For 8 crystals of space group P-4m2, transverse speed of sound and formation energy were computed with GPAW at the PBE level and are collected below.

| crystal | transverse speed of sound (km/s) | formation energy (eV/atom) |
|---|---|---|
| SiGeC6 | 7.5 | 0.64 |
| SiGe2Sn | 2.9 | 0.07 |
| Si3Ge | 4.4 | 0.02 |
| Al4BiSb3 | 2.5 | -0.11 |
| ZnGeAs2 | 2.6 | -0.14 |
| In2AsP | 2.4 | -0.25 |
| AlInAs2 | 2.6 | -0.36 |
| HgCdSe2 | 1.5 | -0.44 |

Transverse speeds of sound range from 1.5 km/s for HgCdSe2 to 7.5 km/s for SiGeC6. Where the transverse speed of sound is higher, the formation energy is usually higher too.

For AlInAs2 and Al4BiSb3, the trend is reversed: 2.6 km/s against 2.5 km/s in transverse speed of sound, but -0.36 eV/atom against -0.11 eV/atom in formation energy, so the formation energy of AlInAs2 is lower. Crystals that contain silicon (3 in total) have a mean transverse speed of sound of 4.9 km/s, against 2.3 km/s for the others.